Calculations with PBEsol in GPAW gave the lattice parameter a, minimum optical phonon frequency and maximum zone-centre phonon frequency without LO shift listed here. The table holds 6 crystals of space group P4mm that contain tellurium.

```
crystal     a (Å)  min. optical phonon at Γ (cm⁻¹)  max. phonon at Γ, no LO shift (cm⁻¹)
Li2Ag2TeSe   4.15                             57.6                                   301
SrHfSb2Te2   4.22                             51.4                                   155
Na2Ag2TeSe   4.34                             45.9                                   166
GeSnTeSe     4.19                             35.6                                   171
Na2Au2TeSe   4.36                            -62.4                                   170
WTeO6        5.33                           -110.8                                   991
```

Compare lattice parameter a and minimum optical phonon frequency. In most cases, the crystal with the larger lattice parameter a has the lower minimum optical phonon frequency. Compare SrHfSb2Te2 with GeSnTeSe. SrHfSb2Te2 has the larger lattice parameter a: 4.22 Å against 4.19 Å. Its minimum optical phonon frequency is higher, though: 51.4 cm⁻¹ against 35.6 cm⁻¹. The lattice parameter a ranges from 4.15 Å for Li2Ag2TeSe to 5.33 Å for WTeO6. Look for negative values in the phonon table. Each one is an imaginary frequency. Where one appears, the structure is not stable in this form.